For 18 point defects in crystals that contain aluminium, the table gives the defect formation energy and outward shift of the neighbours, all calculated in VASP 6.6.1 at the LDA level.

| crystal | crystal structure | defect | defect formation energy (eV) | mean outward shift of neighbours (Å) |
|---|---|---|---|---|
| GaAlN2 | P3m1 | Al-on-Ga antisite, cell of 36 atoms | −1.88 | −0.04 |
| AlRe2B2 | Cmmm | B vacancy, cell of 24 atoms | −0.77 | −0.10 |
| AlGaIn2N4 | Pm | In-on-Ga antisite, cell of 32 atoms | 1.42 | 0.16 |
| Ta2NbAl9 | C2/m | Ta vacancy, cell of 23 atoms | 2.06 | −0.02 |
| Al10WMo | P312 | Al vacancy (site 5 of 5), cell of 35 atoms | 2.11 | −0.03 |
| Al8Co3 | C2/m | Co vacancy (next to 11 Al and 1 Co), cell of 32 atoms | 2.13 | 0.02 |
| Sc7AlN8 | Cmmm | Al-on-Sc antisite (site 3 of 3), cell of 32 atoms | 2.24 | −0.07 |
| Al3CoAu | P3m1 | Al vacancy (9-fold site), cell of 29 atoms | 2.61 | −0.07 |
| TiTaAl6 | Cmmm | Al vacancy (site 2 of 3), +1.5% biaxial strain in the (001) plane, cell of 31 atoms | 2.80 | −0.05 |
| TaAlSi2O8 | I-4m2 | Al-on-Si antisite (site 2 of 2), cell of 24 atoms | 2.81 | 0.09 |
| AlGaSbAs | Pm | Al vacancy (next to 3 As and 1 Sb), cell of 31 atoms | 2.85 | −0.23 |
| Al5GaSb4As2 | C2 | Sb vacancy (next to 3 Al and 1 Ga), cell of 35 atoms | 3.04 | −0.24 |
| NbAlN2 | R-3m | Nb vacancy, cell of 27 atoms | 3.12 | 0.03 |
| Al3Ga2Sb5 | R3m | Sb vacancy (site 2 of 5), cell of 29 atoms | 3.28 | −0.43 |
| Al2In2As3P | R3m | Al vacancy (next to 1 As and 3 P), cell of 31 atoms | 3.46 | −0.54 |
| AlInS3 | P6_3/mmc | In vacancy, cell of 29 atoms | 5.01 | −0.03 |
| Al5AsP4 | R3m | Al vacancy (site 3 of 5), cell of 29 atoms | 5.14 | −0.14 |
| YSc2AlN4 | P2/m | Al vacancy, cell of 31 atoms | 6.89 | 0.23 |

For this set, the outward shift of the neighbours and the defect formation energy look largely unrelated. For the 4 crystals that contain arsenic, the mean outward shift of the neighbours comes to −0.29 Å. The remaining crystals average −0.02 Å. At 0.23 Å, the outward shift of the neighbours of the Al vacancy in YSc2AlN4 is the largest outward shift of the neighbours here. The smallest outward shift of the neighbours is that of the Al vacancy in Al2In2As3P, at −0.54 Å. The defect energies are for neutral defects, with atoms taken from or given to the pure elements.